# Calculated shear modulus and volume per atom of crystals that contain phosphorus

The table lists the shear modulus and volume per atom of 10 crystals that contain phosphorus, calculated with PET-MAD-S 1.6 in UPET.

| crystal | structure | shear modulus (GPa) | volume per atom (Å³) |
|---|---|---|---|
| Ga5AsPN3 | Cm | 68.4 | 14.8 |
| Ru2PS2Br | P2_1 | 101.0 | 16.4 |
| YSc2P3 | P4/mmm | 68.8 | 20.3 |
| Ca3PF3 | Pm-3m | 36.1 | 21.0 |
| Al4GaSbP4 | Cm | 42.0 | 22.0 |
| GaInP2 | Cm | 39.8 | 22.8 |
| Al8Sb4AsP3 | I-4m2 | 34.7 | 25.1 |
| In3AsP2 | Pmn2_1 | 28.0 | 26.6 |
| AlIn5SbAs3P2 | P1 | 27.9 | 27.5 |
| GaIn3Sb3P | R3m | 23.5 | 30.9 |

The shear modulus was highest for Ru2PS2Br (101.0 GPa) and lowest for GaIn3Sb3P (23.5 GPa). In most cases, a higher shear modulus was accompanied by a smaller volume per atom. An exception was Ru2PS2Br, whose shear modulus of 101.0 GPa exceeded the 68.4 GPa of Ga5AsPN3, while its volume per atom of 16.4 Å³ was larger than the 14.8 Å³ of Ga5AsPN3.